This table gathers bulk modulus and elastic constant C44 for 6 crystals that contain scandium. All of them came from BLYP calculations run in SIESTA.

```
crystal,structure,bulk modulus (GPa),C44 (GPa)
ScN,rock salt,184,162.8
ScGa2BiO6,R3,103,38.5
ScCu2IN2,I-4m2,101,19.7
Sc2PBr3,P4/mmm,51,16.5
Sc2PI3,P4/mmm,42,15.5
ScF3,ReO3 type,93,12.4
```

Broadly, the crystals with the higher bulk moduli were also those with the higher elastic constants C44. The tendency did not hold for ScF3 and Sc2PBr3. Although ScF3 had the higher bulk modulus, 93 GPa against 51 GPa, its elastic constant C44 was lower (12.4 GPa against 16.5 GPa). At one end of the range was ScN, with a bulk modulus of 184 GPa. At the other was Sc2PI3, with 42 GPa.